For 9 crystals that contain oxygen, the band gap and effective electron mass given below were computed with SIESTA 5.4.2 at the AM05 level. All calculations were performed on structures previously relaxed at the r2SCAN level. The mean atomic mass is fixed by the chemical formula and therefore does not depend on the calculations.

| crystal | mean atomic mass (u) | band gap (eV) | electron mass (mₑ) |
|---|---|---|---|
| LuTaO4 (P2/c) | 70 | 4.0 | 1.9 |
| Ba3SrTa2O9 (P6_3/mmc) | 67 | 3.8 | 1.3 |
| Ba2TiSnO6 (Pmm2) | 54 | 1.8 | 0.3 |
| BaTiO3 (cubic perovskite) | 47 | 1.7 | 0.6 |
| HfSiO4 (P6_3mc) | 45 | 5.4 | 0.6 |
| CaZn2O3 (I4/mmm) | 36 | 1.3 | 0.2 |
| Mg2Zn3O5 (Cm) | 32 | 1.7 | 0.2 |
| TiGeO4 (P312) | 31 | 3.8 | 1.7 |
| TiSiO4 (P6_3mc) | 23 | 4.0 | 2.7 |

The largest band gap in the table, 5.4 eV, belongs to HfSiO4, and the smallest, 1.3 eV, to CaZn2O3. The effective electron mass generally follows the band gap, being larger in crystals whose band gap is larger. This tendency is not without exceptions. Although HfSiO4 has the larger band gap (5.4 eV against 3.8 eV for TiGeO4), its effective electron mass of 0.6 mₑ is smaller than that of TiGeO4, 1.7 mₑ.